For 13 crystals that contain tantalum, the table gives the volume per atom and density as calculated with r2SCAN in VASP 6.6.1. The mean atomic mass needs no calculation, since the formula fixes it.

```json
[
  {"crystal": "ZrTi2TaSi4Ge4", "structure": "C222", "volume per atom (Å³)": 15.61, "density (g/cm³)": 6.83, "mean atomic mass (u)": 64.23},
  {"crystal": "Ba2ScTaO6", "structure": "Fm-3m", "volume per atom (Å³)": 14.12, "density (g/cm³)": 7.01, "mean atomic mass (u)": 59.66},
  {"crystal": "Lu2TaNbO8", "structure": "I-4m2", "volume per atom (Å³)": 14.13, "density (g/cm³)": 7.36, "mean atomic mass (u)": 62.65},
  {"crystal": "TaV3B4", "structure": "Imm2", "volume per atom (Å³)": 9.62, "density (g/cm³)": 8.13, "mean atomic mass (u)": 47.13},
  {"crystal": "TaNb3B4", "structure": "Pm-3m", "volume per atom (Å³)": 12.19, "density (g/cm³)": 8.57, "mean atomic mass (u)": 62.86},
  {"crystal": "Zr3Ta3Mo2Si4", "structure": "Amm2", "volume per atom (Å³)": 16.69, "density (g/cm³)": 9.29, "mean atomic mass (u)": 93.40},
  {"crystal": "TiTaNbNi9", "structure": "P4mm", "volume per atom (Å³)": 11.91, "density (g/cm³)": 9.87, "mean atomic mass (u)": 70.83},
  {"crystal": "TaNb3N4", "structure": "C2/m", "volume per atom (Å³)": 10.80, "density (g/cm³)": 9.91, "mean atomic mass (u)": 64.46},
  {"crystal": "TiTaCo6", "structure": "P4/mmm", "volume per atom (Å³)": 11.41, "density (g/cm³)": 10.60, "mean atomic mass (u)": 72.80},
  {"crystal": "TaNbC2", "structure": "Imm2", "volume per atom (Å³)": 11.56, "density (g/cm³)": 10.69, "mean atomic mass (u)": 74.47},
  {"crystal": "HfTa2Nb4N7", "structure": "Cm", "volume per atom (Å³)": 11.06, "density (g/cm³)": 10.84, "mean atomic mass (u)": 72.15},
  {"crystal": "TaWSi2", "structure": "Pmc2_1", "volume per atom (Å³)": 14.70, "density (g/cm³)": 11.89, "mean atomic mass (u)": 105.24},
  {"crystal": "Hf3Ta3C4", "structure": "P3m1", "volume per atom (Å³)": 14.19, "density (g/cm³)": 13.18, "mean atomic mass (u)": 112.64}
]
```

For density, the values run between 6.83 g/cm³ for ZrTi2TaSi4Ge4 and 13.18 g/cm³ for Hf3Ta3C4. The table shows a tendency for mean atomic mass and density to rise together.

The tendency does not hold for ZrTi2TaSi4Ge4 and TaV3B4. With 64.23 u against 47.13 u, ZrTi2TaSi4Ge4 has the higher mean atomic mass, yet its density (6.83 g/cm³) is lower than that of TaV3B4 (8.13 g/cm³). Although ZrTi2TaSi4Ge4 has the heavier atoms, it has the lower density. Its volume per atom of 15.61 Å³, against 9.62 Å³ for TaV3B4, more than makes up for the extra mass.